## Results for crystals with the rock-salt structure: transverse speed of sound, lattice parameter a and formation energy

The following table summarises transverse speed of sound, lattice parameter a and formation energy for 7 crystals with the rock-salt structure. The values were computed in VASP 6.6.1 at the r2SCAN level.

```
crystal  transverse speed of sound (km/s)  a (Å)  formation energy (eV/atom)
ScN                                   6.3   4.51                     -2.2173
ScP                                   4.6   5.32                     -1.6977
ScAs                                  3.5   5.48                     -1.6120
ScSb                                  2.8   5.89                     -1.1278
TiAs                                  3.5   5.18                     -0.9635
SnS                                   2.6   5.81                     -0.3960
HgSe                                  1.4   5.75                     -0.1021
```

For ScN, a transverse speed of sound of 6.3 km/s is obtained, the highest in the table. The lowest, 1.4 km/s, is obtained for HgSe. On the whole, the transverse speed of sound is lower where the formation energy is higher, although the tendency is not strict. One departure from this is found for TiAs compared with ScSb. The formation energy is higher for TiAs (-0.9635 eV/atom against -1.1278 eV/atom), but the transverse speed of sound is higher (3.5 km/s against 2.8 km/s). Among the 4 crystals that contain scandium, the transverse speed of sound averages 4.3 km/s, against 2.5 km/s among the others. A steady decrease of the transverse speed of sound is seen when one element is replaced by the next in its group: ScN 6.3 km/s, ScP 4.6 km/s, ScAs 3.5 km/s, ScSb 2.8 km/s.